## Band gaps for a set of crystals of space group I-4m2 that contain sulfur

For 12 crystals of space group I-4m2 that contain sulfur, band gaps were calculated with PBE0@PBE using GPAW 26.7.0. The results are given below. All structures were first relaxed with PBEsol and then used as input. The column for mean atomic mass is computed from the formula alone.

```
crystal  mean atomic mass (u)  band gap (eV)
Zn3Te2S                 80.57          2.730
MgZn2S3                 41.87          4.382
Cd3Se2S                 87.87          2.246
Mg3Se2S                 43.82          4.433
Cd3SeS2                 80.05          2.476
KLiZnS2                 35.11          4.440
Zn3SeS2                 56.54          3.662
Mg2CdS3                 42.87          4.187
ZrHfS4                  66.33          1.928
Mg3SeS2                 36.00          4.663
Zn2CdS3                 56.56          3.479
Cd3Te2S                104.08          2.036
```

Mg3SeS2 has the largest band gap, at 4.663 eV. ZrHfS4 has the smallest, at 1.928 eV. Where the mean atomic mass is higher, the band gap is usually smaller. Compared with ZrHfS4, Zn3Te2S has a higher mean atomic mass (80.57 u against 66.33 u) but a larger band gap (2.730 eV against 1.928 eV), contrary to the tendency. The mean band gap is 4.416 eV among the 4 crystals that contain magnesium and 2.875 eV among the rest.